The bulk modulus, Drude plasma energy and product of resistivity and mean free path of crystals that contain silver

The following table summarises the bulk modulus, Drude plasma energy and product of resistivity and mean free path obtained so far for 8 crystals that contain silver. Every value comes from a calculation with PBE, run in VASP.

| crystal | structure | bulk modulus (GPa) | Drude plasma energy (eV) | resistivity × mean free path (×10⁻¹⁶ Ω m²) |
|---|---|---|---|---|
| Li2MgAg3 | P-3m1 | 48.80 | 7.28 | 9.835 |
| LiMg2Ag3 | P-3m1 | 56.46 | 7.86 | 9.393 |
| MgInAg2 | Heusler | 67.80 | 7.47 | 12.203 |
| InAg3 | Cu3Au type | 79.04 | 8.24 | 9.305 |
| CoAg | P4/nmm | 118.45 | 6.15 | 8.465 |
| AgPd | P4/mmm | 125.75 | 6.56 | 9.747 |
| AgPt3 | Cu3Au type | 203.60 | 6.36 | 6.876 |
| AgMo3 | Cu3Au type | 220.53 | 6.59 | 7.574 |

The highest bulk modulus in the table belongs to AgMo3 (220.53 GPa), and the lowest to Li2MgAg3 (48.80 GPa). Looking across the table, the product of resistivity and mean free path and the bulk modulus mostly move in opposite directions, so that a larger product of resistivity and mean free path usually comes with a lower bulk modulus. Against this trend, AgPd combines a larger product of resistivity and mean free path than InAg3 (9.747 ×10⁻¹⁶ Ω m² versus 9.305 ×10⁻¹⁶ Ω m²) with a bulk modulus that is higher (125.75 GPa versus 79.04 GPa).